## Maximum atomic spin moment, surface energy and mean nearest-neighbour distance for a set of films with (11-20) faces

The table lists the maximum atomic spin moment, surface energy and mean nearest-neighbour distance of 12 films with (11-20) faces. All values were calculated with PBE in VASP.

```
crystal          crystal structure   film  max. spin moment of an atom (μB)  surface energy (J/m²)  mean nearest-neighbour distance (Å)
NiAs2O6(11-20)               P-31m  9.7 Å                               1.6                  1.000                                1.832
KNdO2(11-20)                  R-3m  7.2 Å                               2.8                  0.750                                2.348
Ni(11-20)                      hcp  7.5 Å                               0.8                  2.180                                2.385
FeCo(11-20)                   R-3m  6.3 Å                               2.9                  2.345                                2.428
NiCu(11-20)                   R-3m  6.3 Å                               0.5                  1.946                                2.432
CoAg(11-20)                   R-3m  5.4 Å                               1.9                  1.102                                2.465
CoRh(11-20)                   R-3m  7.9 Å                               2.0                  2.168                                2.483
CoPt(11-20)                   R-3m  8.1 Å                               2.0                  1.985                                2.540
NaCrSe2(11-20)                R-3m  7.6 Å                               3.1                  0.611                                2.575
EuAl2Si2(11-20)              P-3m1  8.4 Å                               6.6                  0.935                                2.590
MnCdTe2(11-20)                 R3m  6.9 Å                               4.3                  0.271                                2.727
MnTe(11-20)              NiAs type  4.2 Å                               4.0                  0.196                                2.776
```

The maximum atomic spin moment ranges from 0.5 μB for NiCu(11-20) to 6.6 μB for EuAl2Si2(11-20). In most pairs of crystals, the one with the larger mean nearest-neighbour distance also has the larger maximum atomic spin moment.

NiCu(11-20) and KNdO2(11-20) go against this. Although NiCu(11-20) has the larger mean nearest-neighbour distance of the two (2.432 Å and 2.348 Å), its maximum atomic spin moment of 0.5 μB is smaller than the 2.8 μB of KNdO2(11-20). CoRh(11-20) and FeCo(11-20) also go against the tendency. CoRh(11-20) has the larger mean nearest-neighbour distance (2.483 Å against 2.428 Å), yet its maximum atomic spin moment is smaller than that of FeCo(11-20): 2.0 μB against 2.9 μB. With 2.575 Å and 2.590 Å, NaCrSe2(11-20) and EuAl2Si2(11-20) have almost equal mean nearest-neighbour distances. Their maximum atomic spin moments, 3.1 μB and 6.6 μB, are clearly apart. Taken as a group, the 3 crystals that contain nickel have a mean maximum atomic spin moment of 1.0 μB. The remaining crystals have a mean of 3.3 μB.